## Table: electron affinity, ionisation energy and effective hole mass of single layers

The table below lists the electron affinity, ionisation energy and effective hole mass of 9 single layers, calculated with r2SCAN in GPAW. The crystal structures had been relaxed with PBEsol before these calculations were carried out.

```
crystal   electron affinity (eV)  ionisation energy (eV)  hole mass (mₑ)
GeSb2Te4                    4.07                    4.92             0.2
PbSb2Te4                    4.17                    5.17             0.3
HfSeS                       5.13                    6.01             0.2
HgSbSe2S                    4.93                    6.04             0.2
HgPSe2S                     4.17                    6.06             0.4
KBiCl4                      4.58                    7.66             4.7
LiBiCl4                     4.39                    7.67             1.1
NaBiCl4                     4.55                    7.76             2.3
ZnSiCl6                     3.47                    7.87             1.9
```

On the whole, the ionisation energy is higher where the effective hole mass is larger. PbSb2Te4 and HgSbSe2S go against this tendency. The effective hole mass is larger for PbSb2Te4 (0.3 mₑ) than for HgSbSe2S (0.2 mₑ), whereas the ionisation energy of PbSb2Te4, 5.17 eV, is lower than that of HgSbSe2S, 6.04 eV.